Mean nearest-neighbour distance and effective electron mass of crystals of space group P2_1/c

Values of mean nearest-neighbour distance and effective electron mass for 8 crystals of space group P2_1/c are given below. They were computed with GPAW 26.7.0 using PBE+D3(BJ). The column for mean atomic mass is computed from the formula alone.

\begin{tabular}{lrrr}
\hline
crystal & mean nearest-neighbour distance (Å) & mean atomic mass (u) & electron mass (mₑ) \\
\hline
AlH3O3 & 1.11 & 11.14 & 0.4 \\
NaBH4O4 & 1.17 & 10.18 & 0.5 \\
AsCl5 & 2.20 & 42.03 & 1.1 \\
CuTe2Cl & 2.44 & 88.55 & 0.6 \\
P2Se3 & 2.30 & 59.77 & 0.3 \\
PCl5 & 2.08 & 34.70 & 1.4 \\
CuTe2I & 2.57 & 111.41 & 0.5 \\
As2Se3 & 2.44 & 77.35 & 0.4 \\
\hline
\end{tabular}

Effective electron mass: maximum 1.4 mₑ for PCl5, minimum 0.3 mₑ for P2Se3. No clear dependence of effective electron mass on mean atomic mass is apparent in these data. The 3 crystals that contain chlorine have a mean effective electron mass of 1.0 mₑ. For the others, the mean is 0.4 mₑ.